# Films that contain cadmium: calculated ionisation energy, minimum direct gap and electron affinity

This table collects the ionisation energy, minimum direct gap and electron affinity of 18 films that contain cadmium. Each value was calculated in CP2K with LDA. All calculations start from structures relaxed beforehand with PBE.

| crystal | crystal structure | film | ionisation energy (eV) | minimum direct gap (eV) | electron affinity (eV) |
|---|---|---|---|---|---|
| Zn3CdO4(11-20) | P3m1 | 5.0 Å | 6.3 | 1.26 | 5.063 |
| MgCdSe2(11-20) | P3m1 | 6.5 Å | 6.1 | 2.05 | 4.076 |
| Cd4HgS5(11-20) | R3m | 4.2 Å | 6.1 | 1.82 | 4.263 |
| MgCd3O4(010) | Cm | 5.3 Å | 6.0 | 1.08 | 4.950 |
| ZnCdSeS(11-20) | P3m1 | 8.2 Å | 6.0 | 1.68 | 4.311 |
| ZnCd2SeS2(11-20) | P3m1 | 8.3 Å | 6.0 | 1.53 | 4.457 |
| ScInCdO4(11-20) | R3m | 8.7 Å | 5.8 | 1.34 | 4.552 |
| Cd3TeSe2(11-20) | P3m1 | 4.5 Å | 5.8 | 1.91 | 3.923 |
| Mg3Zn4Cd2O9(010) | – | 15 Å, Cd at the surface | 5.8 | 0.81 | 4.971 |
| Cd5Te3Se2(010) | Cm | 4.6 Å | 5.8 | 1.96 | 3.802 |
| Zn4CdSe5(100) | I-4m2 | 8.2 Å | 5.7 | 1.51 | 4.231 |
| ZnCdSe2(11-20) | R3m | 16.8 Å | 5.7 | 0.99 | 4.737 |
| Zn3Cd2TeSe4(100) | Imm2 | 4.2 Å | 5.7 | 1.97 | 3.750 |
| MgZnCdO3(11-20) | P3m1 | 7.9 Å | 5.5 | 0.83 | 4.725 |
| ZnCd2Hg2Te5(11-20) | R3m | 6.9 Å | 5.3 | 1.17 | 4.165 |
| CdPbTeSe(11-20) | R3m | 8.7 Å | 5.3 | 1.74 | 3.761 |
| Cd2SnTe3(100) | I4/mmm | 4.4 Å | 5.3 | 0.96 | 4.306 |
| CdSn2Te2Se(010) | P2_1/m | 4.4 Å | 5.2 | 1.03 | 4.399 |

The minimum direct gap and the electron affinity tend to move in opposite directions: where the minimum direct gap is larger, the electron affinity is mostly smaller. The comparison of Zn3CdO4(11-20) with Cd2SnTe3(100) departs from the trend: the minimum direct gap is 1.26 eV for Zn3CdO4(11-20) and 0.96 eV for Cd2SnTe3(100), but the electron affinity is 5.063 eV and 4.306 eV, so Zn3CdO4(11-20) has the larger value. Of the crystals in the table, 5 contain oxygen. Their mean minimum direct gap is 1.06 eV, against 1.56 eV for the others.